Using the unnamed code with PBEsol, the formation energy, basal-plane phonon-limited resistivity at 300 K and elastic constant C12 were calculated for 15 crystals of four elements. The table shows the results.

| crystal | formation energy (eV/atom) | basal-plane phonon-limited resistivity at 300 K (μΩ cm) | C12 (GPa) |
|---|---|---|---|
| Ti4AlInC2 (P-6m2) | −0.763 | 8.48 | 70.45 |
| SrMg2InSn (I4mm) | −0.417 | 12.34 | 23.67 |
| TaWSi2Ge2 (P4mm) | −0.299 | 12.73 | 141.19 |
| NbPtIrRu (P4mm) | −0.215 | 13.46 | 128.65 |
| BaNaNb2O6 (P4/mmm) | −2.776 | 14.08 | 156.21 |
| VWSi3Ge (P4mm) | −0.401 | 14.27 | 147.25 |
| HfNbV2N4 (P3m1) | −1.316 | 19.63 | 179.61 |
| Nb4MoC2N3 (P-6m2) | −0.905 | 19.77 | 243.26 |
| TaNb2WC2 (P3m1) | −0.486 | 20.49 | 155.28 |
| HfTi2C2N (I4mm) | −1.240 | 21.49 | 152.71 |
| Zr2NbCN2 (P3m1) | −1.451 | 26.86 | 143.41 |
| NbVCO (P3m1) | −1.200 | 29.21 | 149.01 |
| TiAlMo2C2 (P6_3/mmc) | −0.539 | 35.90 | 158.40 |
| ZrTaVN3 (P-6) | −1.282 | 47.95 | 199.53 |
| ZrHf2VN4 (P3m1) | −1.587 | 104.29 | 157.28 |

On the whole, the elastic constant C12 is higher where the basal-plane phonon-limited resistivity at 300 K is higher. The tendency does not hold for Zr2NbCN2 and BaNaNb2O6: Zr2NbCN2 has the higher basal-plane phonon-limited resistivity at 300 K, 26.86 μΩ cm against 14.08 μΩ cm, but a lower elastic constant C12, 143.41 GPa against 156.21 GPa. At the top of the range of elastic constant C12 is Nb4MoC2N3 with 243.26 GPa. At the bottom is SrMg2InSn with 23.67 GPa. A mean elastic constant C12 of 179.30 GPa is found for the 6 crystals that contain nitrogen, and one of 125.57 GPa for the others.